Computed mean nearest-neighbour distance, density, formation energy and effective electron mass of crystals of four elements

I calculated the mean nearest-neighbour distance, density, formation energy and effective electron mass of 11 crystals of four elements with PBEsol in VASP, and the results are in the table below.

\begin{tabular}{lrrrrr}
\hline
crystal & structure & mean nearest-neighbour distance (Å) & density (g/cm³) & formation energy (eV/atom) & electron mass (mₑ) \\
\hline
La2LuScO6 & R3 & 2.1913 & 6.19 & -3.4808 & 0.666 \\
La2MgGeO6 & P4/mmm & 2.0327 & 6.81 & -2.8793 & 0.512 \\
Si6GeSnO16 & C2/m & 1.7925 & 4.98 & -2.4972 & 0.410 \\
HfGe2SnO6 & P4/m & 2.1214 & 7.14 & -1.8154 & 0.345 \\
AuMo2SbO8 & P2 & 1.8758 & 6.81 & -1.5359 & 1.433 \\
SrPt2PbO6 & P-6m2 & 2.1605 & 9.26 & -1.1241 & 0.730 \\
Mg3Zn3Se2S4 & R3 & 2.3739 & 3.50 & -1.0529 & 0.164 \\
Ti4Pt4SiGe3 & P-43m & 2.5415 & 9.85 & -0.9205 & 0.554 \\
Ti4Ni4Si3Ge & P-43m & 2.3873 & 5.71 & -0.8001 & 0.846 \\
BeCd5Se3S3 & P3m1 & 2.4641 & 5.07 & -0.5495 & 0.106 \\
Al3InSbAs3 & Ima2 & 2.5141 & 4.39 & -0.2711 & 0.083 \\
\hline
\end{tabular}

Al3InSbAs3 has the highest formation energy in the table, -0.2711 eV/atom, and La2LuScO6 the lowest, -3.4808 eV/atom. Crystals with a larger mean nearest-neighbour distance mostly have a higher formation energy as well. Compare La2LuScO6 and AuMo2SbO8: the mean nearest-neighbour distance is larger for La2LuScO6 (2.1913 Å, against 1.8758 Å), but the formation energy is lower (-3.4808 eV/atom, against -1.5359 eV/atom). For the 6 crystals that contain oxygen, the average formation energy is -2.2221 eV/atom. For all the others it is -0.7188 eV/atom.